**Table of formation energy, density and lattice parameter a, crystals of space group P-3m1 that contain arsenic**

This table holds calculated formation energy, density and lattice parameter a for 6 crystals of space group P-3m1 that contain arsenic. The method was LDA, and the program was SIESTA 5.4.2. The mean atomic mass is not a calculated result. It follows from the formula.

```
crystal   formation energy (eV/atom)  density (g/cm³)  a (Å)  mean atomic mass (u)
AlBAs2                        0.1692             4.43  3.412                  46.9
SrCu2As2                     -0.3808             6.15  4.022                  72.9
As3Se2S                       0.0295             5.61  3.924                  69.1
BaMg2As2                     -1.0364             4.30  4.447                  67.2
AlIn2As3                     -0.1468             6.35  3.907                  80.2
SrMg2As2                     -1.0563             3.94  4.377                  57.2
```

The lattice parameter a is largest for BaMg2As2 and smallest for AlBAs2. The two values are 4.447 Å and 3.412 Å. In most cases, where the lattice parameter a is larger, the formation energy is lower. Compare As3Se2S and AlIn2As3. As3Se2S has the larger lattice parameter a, 3.924 Å against 3.907 Å. Its formation energy, 0.0295 eV/atom, is still higher than the -0.1468 eV/atom of AlIn2As3.